**Distance to the site's neighbours and change in volume per atom of point defects in crystals that contain nitrogen**

In the table, 10 point defects in crystals that contain nitrogen are given with their distance to the site's neighbours and change in volume per atom, which were obtained from LDA calculations in Quantum ESPRESSO.

```
crystal  crystal structure                                                              defect  mean distance to neighbours (Å)  change in volume (%)
Ge3N4               P6_3/m                                                             12.5% C                            1.901                  2.15
HfTiN2              P4/mmm                                                               25% W                            2.154                 -2.02
TiWN                    Cm                                                            16.7% Zr                            2.165                  2.40
ScAlN2                R-3m  Zr-doped, +2% biaxial strain in the (0001) plane, cell of 32 atoms                            2.195                  0.43
Hf2VN3               P-3m1                                                              25% Zr                            2.238                  0.45
YScN2                 P3m1                                                            11.1% Zr                            2.249                 -1.22
ZrHf3N4              Pm-3m                                                               25% C                            2.255                  1.93
LaSc3N               Pm-3m                                                               25% O                            2.288                 -0.12
YSc2N3              P4/mmm                                                            8.33% Se                            2.388                  5.29
In3As2N               P3m1                                                              25% Ge                            2.604                 -0.74
```

Of all crystals in the table, Ge3N4 with 12.5% C has the smallest distance to the site's neighbours (1.901 Å) and In3As2N with 25% Ge the largest (2.604 Å). No clear relation between change in volume per atom and distance to the site's neighbours is seen in this table.